## The maximum shift of a host atom, maximum gap near the Fermi level and defect formation energy of oxygen interstitials

The table below lists the maximum shift of a host atom, maximum gap near the Fermi level and defect formation energy of 7 oxygen interstitials, all calculated with PBEsol in VASP.

```
crystal,crystal structure,defect,max. shift of a host atom (Å),max. gap near the Fermi level (eV),defect formation energy (eV)
Ta2NbSbO10,Cm,"O interstitial, cell of 29 atoms",0.66,2.274,0.448
Ga2CuAgSe4,I-4,"O interstitial, cell of 33 atoms",0.55,0.263,-0.461
MgSe,rock salt,"O interstitial, cell of 33 atoms",0.75,1.791,-1.147
Li2Si2O5,Ccc2,"O interstitial, cell of 37 atoms",0.67,3.670,1.485
Al2AsP,P-4m2,"O interstitial, cell of 33 atoms",0.44,1.309,-2.022
C,diamond,"O interstitial, cell of 55 atoms",0.39,3.880,7.750
SnC,wurtzite,"O interstitial, cell of 37 atoms",0.55,0.947,0.020
```

Of the crystals listed, the O interstitial in C has the largest maximum gap near the Fermi level (3.880 eV) and the O interstitial in Ga2CuAgSe4 the smallest (0.263 eV). The maximum gap near the Fermi level and the defect formation energy tend to rise together: a larger maximum gap near the Fermi level mostly goes with a higher defect formation energy. Compare the O interstitial in MgSe with the O interstitial in SnC. The maximum gap near the Fermi level is 1.791 eV for the O interstitial in MgSe and 0.947 eV for the O interstitial in SnC, so the O interstitial in MgSe has the larger maximum gap near the Fermi level, but its defect formation energy is lower: -1.147 eV against 0.020 eV.